The 7 crystals of space group R32 in the table come with their volume per atom, lattice parameter c and effective electron mass. These are vdW-DF-cx results from SIESTA.

```
crystal    volume per atom (Å³)  c (Å)  electron mass (mₑ)
YAlO3                      11.5  13.75               0.467
Sc2H3Br3                   16.0  11.68               0.825
YInO3                      13.9  14.98               0.317
LuYO3                      14.0  14.84               0.435
AlInO3                     10.8  13.61               0.244
LaYAl2S6                   19.9  15.26               0.782
LaYAl2Se6                  23.3  15.97               0.734
```

The effective electron mass ranges from 0.244 mₑ for AlInO3 to 0.825 mₑ for Sc2H3Br3. Crystals with a larger volume per atom mostly have a larger effective electron mass as well. An example against the trend: LaYAl2Se6 has a volume per atom of 23.3 Å³, Sc2H3Br3 one of 16.0 Å³. The effective electron mass of LaYAl2Se6 is 0.734 mₑ, which is smaller than 0.825 mₑ for Sc2H3Br3. 4 crystals in the table contain oxygen. Their mean effective electron mass is 0.366 mₑ, compared with 0.780 mₑ for the remaining ones.